Below are 13 crystals of four elements. Their maximum atomic spin moments come from PBEsol calculations carried out in CP2K. Each crystal structure had been relaxed with rev-vdW-DF2 beforehand. The mean atomic mass is not a result of the calculations. It follows from the formula.

| crystal | mean atomic mass (u) | max. spin moment of an atom (μB) |
|---|---|---|
| VWTe2Se2 (P-6m2) | 108.0 | 1.13 |
| FePdAsCl (Pmm2) | 68.2 | 3.10 |
| VReTe2Se2 (P-6m2) | 108.4 | 1.05 |
| Cr2SeBr2O (Pmm2) | 59.8 | 3.47 |
| TiPtMoSe6 (R3) | 90.3 | 1.64 |
| V2W2Te7Se (P3m1) | 120.1 | 1.19 |
| Re2W2Te7Se (P3m1) | 142.7 | 0.58 |
| NiSnP2Se6 (C2) | 71.3 | 0.00 |
| FeNiAsCl (Pmm2) | 56.2 | 2.79 |
| V4Te6SeS (P3m1) | 90.0 | 1.23 |
| ZrPtMoSe6 (R3) | 95.1 | 0.00 |
| TiPtTe2Se2 (P-3m1) | 109.3 | 0.00 |
| Cr2SBr2O (Pmm2) | 52.0 | 3.32 |

A mean maximum atomic spin moment of 1.03 μB holds for the 10 crystals that contain selenium, against 3.07 μB for the rest. A larger maximum atomic spin moment tends to go with a lower mean atomic mass in this table. For V2W2Te7Se and NiSnP2Se6, the maximum atomic spin moment is 1.19 μB and 0.00 μB, and the mean atomic mass is 120.1 u and 71.3 u. Here the crystal with the larger maximum atomic spin moment has the higher mean atomic mass, against the tendency.